Below are calculated values of the density and elastic constant C12 for 11 crystals that contain aluminium, obtained with MACE-MPA-0 in MACE 0.3.16.

| crystal | density (g/cm³) | C12 (GPa) |
|---|---|---|
| ScAlBN3 (P3m1) | 3.4 | 255.9 |
| Al6CoAg (P-6m2) | 4.3 | 227.2 |
| AlB3As2N2 (P3m1) | 4.3 | 217.9 |
| VAl (P4/mmm) | 4.5 | 36.2 |
| Al4CuRh (P4/mmm) | 4.6 | 42.2 |
| Al5Ga5As2C6 (P3m1) | 4.6 | 93.7 |
| AlInBN3 (P3m1) | 5.1 | 6997.6 |
| Cr2AlB (P6_3/mmc) | 5.1 | 103.4 |
| YAlIn2N4 (I4/mmm) | 6.7 | 110.7 |
| TaAlCo4 (F-43m) | 10.1 | 173.0 |
| AlPt (CsCl type) | 12.6 | 204.6 |

The highest elastic constant C12 in the table belongs to AlInBN3, at 6997.6 GPa, while VAl has the lowest, at 36.2 GPa. No consistent trend links the elastic constant C12 to the density in these data.